Each of the 12 crystals of space group R-3m in the table was calculated with PBEsol in the unnamed plane-wave code, and the columns give the formation energy and electron mean free path at 300 K that came out.

```
crystal  formation energy (eV/atom)  electron mean free path at 300 K (nm)
CdAg2                         -0.03                                   28.5
Ta2W3                         -0.12                                   23.7
SrSi2                         -0.36                                   15.2
Li3Ga2                        -0.34                                   13.4
Hf2CN                         -1.50                                   10.4
Ta3C2                         -0.69                                   10.1
Li3Zn2                        -0.16                                    7.8
Li5Zn2                        -0.09                                    5.4
NiIr                           0.03                                    4.7
HfTiN2                        -1.87                                    4.3
GaInP2                        -0.04                                    2.8
Li5Zr2                         0.39                                    2.3
```

In this table the formation energy and the electron mean free path at 300 K show no clear relation to each other. Sorted from the longest electron mean free path at 300 K to the shortest electron mean free path at 300 K, the list starts with CdAg2 at 28.5 nm and ends with Li5Zr2 at 2.3 nm.